Here I collect 9 point defects in crystals that contain yttrium together with their gap between filled and empty levels and maximum atomic spin moment. All values come from my own LDA calculations in SIESTA 5.4.2. Before these calculations, the structures had been relaxed with another method, namely r2SCAN.

| crystal | crystal structure | defect | gap between filled and empty levels (eV) | max. spin moment of an atom (μB) |
|---|---|---|---|---|
| YTaO4 | P2/c | Ru-doped, cell of 24 atoms | 0.269 | 1.80 |
| Y2Ti2O7 | Fd-3m | Li interstitial, cell of 45 atoms | 0.118 | 0.22 |
| YAlO3 | R32 | Y interstitial, cell of 41 atoms | 0.091 | 0.30 |
| YPO4 | I4_1/amd | Y vacancy, cell of 35 atoms | 0.000 | 0.43 |
| Y2Si2O7 | C2/m | 25% Ga | 0.000 | 0.39 |
| Y2TaNbO8 | C2 | H interstitial, cell of 25 atoms | 0.000 | 0.64 |
| YTaGe2O8 | I-4m2 | Ge vacancy (site 2 of 2), cell of 35 atoms | 0.000 | 0.74 |
| YInN2 | Cmmm | 6.25% C | 0.000 | 0.27 |
| YClO | P4/nmm | N-doped, cell of 24 atoms | 0.000 | 0.71 |

I can make out no clear relation between gap between filled and empty levels and maximum atomic spin moment in this table. If we sort the table by maximum atomic spin moment, the Li interstitial in Y2Ti2O7 comes at one end with 0.22 μB and Ru-doped YTaO4 at the other with 1.80 μB. The mean maximum atomic spin moment is 1.06 μB for the 3 crystals that contain tantalum and 0.39 μB for all others.